Calculated shear modulus and longitudinal speed of sound of crystals that contain boron

For 17 crystals that contain boron, the shear modulus and longitudinal speed of sound were calculated with PBE using the unnamed code. The results are collected in the following table.

```
crystal,shear modulus (GPa),longitudinal speed of sound (km/s)
ScBS2O (Cc),44,6.874
TaV2B6 (R-3m),222,8.731
In3BAs2P2 (R3m),28,4.480
VBO3 (R-3c),94,8.840
LaGaB2O6 (R3),35,5.735
B3PN2 (Cmc2_1),251,13.545
B4SbAs2P (Pmm2),118,7.547
GaBPN (P3m1),116,8.471
AlBSb2 (R3m),40,4.886
AlBPN (P3m1),115,10.373
AlBN2 (P3m1),143,11.504
ScBS3 (R-3c),33,6.664
ScAlB2N4 (P-42m),75,9.682
MgB2 (P6/mmm),117,10.713
B2Te5 (I4/m),18,2.759
BPO4 (I-4),61,7.239
Si2B13 (R-3m),114,11.236
```

As a rule, the crystals whose longitudinal speed of sound is higher are also those whose shear modulus is higher. The tendency is not without exceptions. Not every pair follows the trend, however. Si2B13 has a higher longitudinal speed of sound than TaV2B6, with 11.236 km/s compared with 8.731 km/s, but its shear modulus of 114 GPa is lower than the 222 GPa of TaV2B6. With a longitudinal speed of sound of 8.731 km/s, TaV2B6 is close to VBO3 (8.840 km/s). Their shear moduli, however, are clearly different: 222 GPa for TaV2B6 and 94 GPa for VBO3. The shear modulus ranges from 18 GPa for B2Te5 to 251 GPa for B3PN2.